Unnamed-code calculations at the HISS+SOC level supplied the minimum direct gaps of the 7 crystals that contain zinc collected here. Before these calculations, the crystal structures were relaxed with r2SCAN. No calculation is behind the mean atomic mass. The formula of each crystal determines it.

```
crystal      structure  mean atomic mass (u)  minimum direct gap (eV)
MgZn2O3         Cmc2_1                  33.8                      4.1
Cu2ZnSnSe4         I-4                  78.4                      1.1
ZnGaAgSe3           Cm                  80.0                      1.5
MgZn2S3         Cmc2_1                  41.9                      4.2
Mg2ZnCd2Te5        R3m                  97.7                      2.0
ZnCd2S3           P3m1                  64.4                      2.7
Zn2Ge2Sb3P          C2                  84.0                      1.0
```

Where the mean atomic mass is higher, the minimum direct gap is usually smaller. The rule does not hold for every pair. Mg2ZnCd2Te5 has a higher mean atomic mass than Cu2ZnSnSe4 (97.7 u against 78.4 u), yet a larger minimum direct gap (2.0 eV against 1.1 eV). Of all the crystals listed, MgZn2S3 has the largest minimum direct gap (4.2 eV) and Zn2Ge2Sb3P the smallest minimum direct gap (1.0 eV). Those that contain magnesium, 3 in all, reach a mean minimum direct gap of 3.4 eV, while the remaining crystals average 1.6 eV.